Below are shear modulus, Poisson's ratio and transverse speed of sound for 15 elemental crystals. All numbers come from SevenNet-l3i5 calculations run in SevenNet 0.13.0.

| crystal | structure | shear modulus (GPa) | Poisson's ratio | transverse speed of sound (km/s) |
|---|---|---|---|---|
| Sn | I4/mmm | 2.85 | 0.4689 | 0.6 |
| Te | Pm-3m | 7.10 | 0.4272 | 1.0 |
| Sn | diamond | 5.95 | 0.3963 | 1.1 |
| Ta | bcc | 21.31 | 0.4477 | 1.1 |
| Pt | fcc | 56.76 | 0.3936 | 1.7 |
| Ti | P6/mmm | 17.92 | 0.4095 | 2.0 |
| Ca | fcc | 7.19 | 0.2965 | 2.1 |
| Mg | fcc | 9.10 | 0.3825 | 2.3 |
| Ir | fcc | 122.67 | 0.3447 | 2.4 |
| Fe | bcc | 56.67 | 0.2677 | 2.6 |
| Ru | fcc | 91.81 | 0.3685 | 2.8 |
| Rh | fcc | 102.08 | 0.3314 | 2.9 |
| Cr | bcc | 87.68 | 0.3464 | 3.4 |
| Si | diamond | 48.14 | 0.2781 | 4.6 |
| C | diamond | 380.24 | 0.1712 | 10.4 |

Broadly, where the shear modulus is higher, the transverse speed of sound is higher too. Ir and Si go against this: Ir has the higher shear modulus (122.67 GPa against 48.14 GPa), yet its transverse speed of sound is lower, 2.4 km/s against 4.6 km/s. Of all entries, C has the highest shear modulus (380.24 GPa) and Sn (I4/mmm) the lowest (2.85 GPa).